## Table: maximum shift of a host atom and defect formation energy for point defects in crystals that contain gallium

We look at 8 point defects in crystals that contain gallium in this table. The columns hold the maximum shift of a host atom and defect formation energy. Every value was calculated with SevenNet 0.13.0 using SevenNet-0.

<table>
<tr><th>crystal</th><th>crystal structure</th><th>defect</th><th>max. shift of a host atom (Å)</th><th>defect formation energy (eV)</th></tr>
<tr><td>Ga2SbAs</td><td>R3m</td><td>Ga vacancy (next to 3 As and 1 Sb), cell of 27 atoms</td><td>0.328</td><td>1.67</td></tr>
<tr><td>CaGa2S4</td><td>Cccm</td><td>Ca vacancy, cell of 27 atoms</td><td>0.115</td><td>5.65</td></tr>
<tr><td>GaN</td><td>wurtzite</td><td>F interstitial, cell of 37 atoms</td><td>0.117</td><td>0.38</td></tr>
<tr><td>Al5GaN6</td><td>Cm</td><td>Ga interstitial, cell of 37 atoms</td><td>0.821</td><td>7.39</td></tr>
<tr><td>Al3GaIn2N6</td><td>P3m1</td><td>N vacancy (site 6 of 6), cell of 35 atoms</td><td>0.174</td><td>1.02</td></tr>
<tr><td>Al5Ga3Au4</td><td>P-43m</td><td>Al vacancy (site 2 of 3), cell of 23 atoms</td><td>0.066</td><td>0.86</td></tr>
<tr><td>AlGaInSb3</td><td>P3m1</td><td>In-on-Al antisite, cell of 24 atoms</td><td>0.142</td><td>0.15</td></tr>
<tr><td>Ga2NiS4</td><td>–</td><td>S vacancy (4-fold site), sheet, cell of 27 atoms</td><td>1.285</td><td>0.75</td></tr>
</table>

For the S vacancy in Ga2NiS4 the maximum shift of a host atom is 1.285 Å. No crystal in the table goes above that. For the Al vacancy in Al5Ga3Au4 it is 0.066 Å, and none goes below. In this table, knowing the defect formation energy of a crystal tells you little about its maximum shift of a host atom. The two are not clearly linked.